Computed lattice parameter b and shear modulus: crystals of space group Cmme

UPET 0.3.1 calculations with PET-OMAD-S give the lattice parameter b and shear modulus listed here for 12 crystals of space group Cmme.

```
crystal	b (Å)	shear modulus (GPa)
Sc2GeTe4	11.518	29.98
Sc2GeS4	10.292	45.10
Mg3SbP	9.452	20.24
YSc2InN4	9.273	119.18
Hf4CN2	9.021	124.36
YSc2AlN4	8.957	143.43
ZrMoSi4	8.101	80.76
HfMoSi4	8.101	94.08
NbMoSi4	7.960	130.12
NbWSi4	7.956	135.21
TiWSi4	7.906	98.30
WMoSi4	7.822	163.43
```

The shear modulus and the lattice parameter b tend to move in opposite directions: a higher shear modulus mostly comes with a smaller lattice parameter b. An exception: YSc2AlN4 has a higher shear modulus than TiWSi4 (143.43 GPa against 98.30 GPa), while its lattice parameter b is larger (8.957 Å against 7.906 Å). WMoSi4 has the highest shear modulus in the table, 163.43 GPa, and Mg3SbP the lowest, 20.24 GPa.